The table below lists the electron affinity, ionisation energy and band gap of 8 films with (0001) faces, calculated with LDA in Quantum ESPRESSO. Structural relaxation had been carried out beforehand with PBEsol, and the resulting structures were used without further change.

| crystal | crystal structure | film | electron affinity (eV) | ionisation energy (eV) | band gap (eV) |
|---|---|---|---|---|---|
| Ge3N4(0001) | P6_3/m | 4.6 Å | 5.954 | 6.4 | 0.5 |
| Na3Sb(0001) | P6_3/mmc | 14.2 Å | 2.533 | 3.0 | 0.5 |
| Ge(0001) | P6_3/mmc | 6.6 Å, H-capped | 4.144 | 4.7 | 0.6 |
| Sb(0001) | R-3m | 3.7 Å | 4.415 | 5.3 | 0.9 |
| Si3N4(0001) | P6_3/m | 7.3 Å | 4.177 | 6.1 | 1.9 |
| Ga2O3(0001) | R-3c | 13.4 Å | 4.431 | 7.2 | 2.8 |
| SiO2(0001) | P3_221 | 12.7 Å | 4.953 | 8.6 | 3.7 |
| Al2O3(0001) | R-3c | 10.8 Å | 2.110 | 6.9 | 4.8 |

A tendency can be observed for the ionisation energy to be higher in crystals whose band gap is larger, though not without exceptions. Compared with Ge3N4(0001), Sb(0001) has the larger band gap (0.9 eV against 0.5 eV) and nevertheless the lower ionisation energy (5.3 eV against 6.4 eV), contrary to the tendency. Averaged over the 3 crystals that contain oxygen, the band gap is 3.8 eV. For the others, the mean is 0.9 eV.